# Band gap, formation energy and mean nearest-neighbour distance: results for crystals that contain sodium

Here are the calculated band gap, formation energy and mean nearest-neighbour distance of 19 crystals that contain sodium. Method: PBE, run in VASP.

```
crystal               band gap (eV)  formation energy (eV/atom)  mean nearest-neighbour distance (Å)
Na2In3Pb3 (Pmmm)               0.00                       -0.10                                 3.40
Na2In3Sn3 (Pmmm)               0.00                       -0.10                                 3.32
NaCd3 (Fm-3m)                  0.00                       -0.08                                 3.12
NaAg2 (cubic Laves)            0.00                       -0.10                                 3.00
NaZnSb (P4/nmm)                0.00                       -0.31                                 2.95
NaCu2AuHg2I8 (F222)            0.53                       -0.45                                 2.71
NaLiS (half-Heusler)           3.09                       -1.14                                 2.69
NaSrIn3P4 (P-43m)              0.27                       -0.30                                 2.68
NaPSeS (R3m)                   0.64                       -0.37                                 2.63
NaYZn6P5 (I4mm)                0.00                       -0.31                                 2.56
NaCoCuS2 (P3m1)                0.00                       -0.48                                 2.42
NaBiO2 (P6_3/mmc)              0.38                       -1.13                                 2.22
NaAuO (P4/mmm)                 0.00                       -0.71                                 2.17
NaLiSc2O4 (C2/m)               3.98                       -2.90                                 2.17
KNa3Cu4Mo4N8 (I-4m2)           0.00                        0.09                                 2.14
NaLaZr2O6 (Pmm2)               3.50                       -3.18                                 2.14
Na2SiO3 (Cmc2_1)               3.86                       -2.36                                 1.86
KNaP2O6 (R3)                   4.43                       -1.89                                 1.85
NaLi3C4 (Pmm2)                 3.31                        0.03                                 1.78
```

In formation energy, NaLaZr2O6 sits at the bottom with -3.18 eV/atom. KNa3Cu4Mo4N8 sits at the top with 0.09 eV/atom. Where the formation energy is higher, the band gap is usually smaller.

The trend fails for NaLi3C4 and NaCoCuS2. NaLi3C4 has the higher formation energy of the two, 0.03 eV/atom against -0.48 eV/atom. Still, its band gap is larger, at 3.31 eV against 0.00 eV. A further case is NaSrIn3P4 against NaAuO. With -0.30 eV/atom, NaSrIn3P4's formation energy is higher than the -0.71 eV/atom of NaAuO. Even so, NaSrIn3P4's band gap of 0.27 eV is larger than the 0.00 eV of NaAuO. Of the crystals, 6 contain oxygen. Their mean formation energy is -2.03 eV/atom, against -0.28 eV/atom for the others.